Poisson's ratio, estimated Vickers hardness, mean nearest-neighbour distance and elastic constant C33 of crystals of space group P3m1

We calculated the Poisson's ratio, estimated Vickers hardness, mean nearest-neighbour distance and elastic constant C33 of 8 crystals of space group P3m1 with PBE, using VASP 6.6.1. The table collects the results.

| crystal | Poisson's ratio | estimated Vickers hardness (GPa) | mean nearest-neighbour distance (Å) | C33 (GPa) |
|---|---|---|---|---|
| InAlSb2 | 0.27 | 3 | 2.744 | 88.8 |
| GaAlAs2 | 0.25 | 6 | 2.482 | 140.4 |
| GaAlP2 | 0.25 | 7 | 2.382 | 172.2 |
| Si5Ge | 0.21 | 9 | 2.374 | 181.1 |
| GaInN2 | 0.29 | 10 | 2.017 | 284.2 |
| AlBP2 | 0.22 | 11 | 2.093 | 291.3 |
| GaBP2 | 0.20 | 12 | 2.090 | 291.5 |
| Si5SnC6 | 0.18 | 23 | 1.904 | 485.9 |

Crystals with a higher elastic constant C33 mostly have a smaller mean nearest-neighbour distance. Compare AlBP2 and GaInN2. The elastic constant C33 of AlBP2 is higher, 291.3 GPa against 284.2 GPa, but its mean nearest-neighbour distance is larger: 2.093 Å against 2.017 Å. The mean nearest-neighbour distance ranges from 1.904 Å for Si5SnC6 up to 2.744 Å for InAlSb2.